**Work function and density of states near the Fermi level across films that contain nickel**

The table lists the work function and density of states near the Fermi level of 11 films that contain nickel, calculated with r2SCAN+rVV10 in VASP. Before these calculations, the crystal structures were relaxed with PBE.

| crystal | crystal structure | film | work function (eV) | DOS within 0.2 eV of the Fermi level (states/eV per atom) |
|---|---|---|---|---|
| Ni2PI(100) | Pmn2_1 | 5.2 Å | 5.41 | 0.656 |
| NiPtGe2(010) | P2_1/m | 5.5 Å | 4.79 | 0.531 |
| Ni3S2(10-11) | R32 | 4.1 Å | 4.75 | 0.730 |
| CoNiSiGe(100) | P2_1 | 13.7 Å | 4.74 | 0.520 |
| NiSb2(001) | Pnnm | 5.8 Å | 4.66 | 0.534 |
| NiCu4(001) | C2/m | 10.9 Å | 4.51 | 0.466 |
| Al3Ni(11-20) | R-3m | 4.3 Å | 4.50 | 0.644 |
| Mg2Ni7S6(10-11) | – | 12 Å, Mg at the surface | 4.46 | 0.544 |
| Ga2Ni7S6(10-11) | – | 12 Å, Ga at the surface | 4.36 | 0.451 |
| LaNi2B2C(100) | I4/mmm | 5.7 Å | 3.83 | 0.511 |
| LaNiSi2(001) | Cmcm | 4.1 Å | 3.75 | 0.683 |

Of all entries, Ni3S2(10-11) has the highest density of states near the Fermi level, at 0.730 states/eV per atom, and Ga2Ni7S6(10-11) the lowest, at 0.451 states/eV per atom. No clear link between density of states near the Fermi level and work function appears in these data.